Electron affinity and surface energy of films that contain germanium

11 films that contain germanium, electron affinity and surface energy. All values calculated with r2SCAN in the unnamed code.

```json
[
  {"crystal": "Ag2GeO3(100)", "crystal structure": "Pmmn", "film": "7.6 Å", "electron affinity (eV)": 5.35, "surface energy (J/m²)": 0.74},
  {"crystal": "Si4GeC(110)", "crystal structure": "P-1", "film": "9.2 Å", "electron affinity (eV)": 4.87, "surface energy (J/m²)": 2.06},
  {"crystal": "Si6GeC(11-20)", "crystal structure": "R3m", "film": "3.7 Å", "electron affinity (eV)": 4.48, "surface energy (J/m²)": 0.98},
  {"crystal": "CdGeAs2(110)", "crystal structure": "I-42d", "film": "8.4 Å", "electron affinity (eV)": 4.40, "surface energy (J/m²)": 0.57},
  {"crystal": "Cu2GeSe2S(100)", "crystal structure": "Cmc2_1", "film": "11.5 Å", "electron affinity (eV)": 4.25, "surface energy (J/m²)": 0.21},
  {"crystal": "GePb4C3(11-20)", "crystal structure": "P3m1", "film": "9.8 Å", "electron affinity (eV)": 4.21, "surface energy (J/m²)": 0.64},
  {"crystal": "Ge2Sn3C(11-20)", "crystal structure": "P3m1", "film": "4.1 Å", "electron affinity (eV)": 4.11, "surface energy (J/m²)": 0.52},
  {"crystal": "LaTaSiGeO8(100)", "crystal structure": "I-4m2", "film": "10.4 Å", "electron affinity (eV)": 4.10, "surface energy (J/m²)": 0.69},
  {"crystal": "LiGeBO4(100)", "crystal structure": "I-4", "film": "11.3 Å", "electron affinity (eV)": 3.26, "surface energy (J/m²)": 1.69},
  {"crystal": "ThGeO4(100)", "crystal structure": "I4_1/amd", "film": "10.9 Å", "electron affinity (eV)": 2.92, "surface energy (J/m²)": 0.86},
  {"crystal": "SrGeF6(110)", "crystal structure": "Fm-3m", "film": "8.9 Å", "electron affinity (eV)": 2.57, "surface energy (J/m²)": 0.60}
]
```

For these crystals, electron affinity and surface energy are not related in any evident way. The electron affinity of Ag2GeO3(100), 5.35 eV, is the largest in the table. That of SrGeF6(110), 2.57 eV, is the smallest.